### Elemental crystals: calculated mean nearest-neighbour distance, transverse speed of sound and density of states near the Fermi level

Listed below are 11 elemental crystals together with their mean nearest-neighbour distance, transverse speed of sound and density of states near the Fermi level. These values were obtained from r2SCAN+rVV10 calculations in VASP 6.6.1.

| crystal | structure | mean nearest-neighbour distance (Å) | transverse speed of sound (km/s) | DOS within 0.2 eV of the Fermi level (states/eV per atom) |
|---|---|---|---|---|
| Al | hcp | 2.82 | 3.3 | 0.38 |
| Cu | fcc | 2.52 | 2.5 | 0.28 |
| Ni | hcp | 2.44 | 3.2 | 1.51 |
| Au | fcc | 2.91 | 1.1 | 0.27 |
| Sn | diamond | 2.83 | 2.1 | 0.03 |
| Mo | bcc | 2.73 | 3.6 | 0.57 |
| Os | hcp | 2.68 | 3.5 | 0.57 |
| Te | Pmma | 3.08 | 1.1 | 0.52 |
| W | bcc | 2.73 | 2.9 | 0.39 |
| Pt | fcc | 2.78 | 1.6 | 1.73 |
| Pb | diamond | 2.98 | 1.1 | 0.24 |

As a rule, though not without exceptions, the crystals with the higher transverse speed of sound are those with the smaller mean nearest-neighbour distance. The tendency is not followed by Al and Cu. Here Al has the higher transverse speed of sound, 3.3 km/s compared with 2.5 km/s, while its mean nearest-neighbour distance of 2.82 Å is larger than the value of 2.52 Å for Cu. The results for Mo and Ni do not follow the tendency either. Mo shows the higher transverse speed of sound of the two (3.6 km/s compared with 3.2 km/s), whereas its mean nearest-neighbour distance, at 2.73 Å, is larger than the value of 2.44 Å obtained for Ni.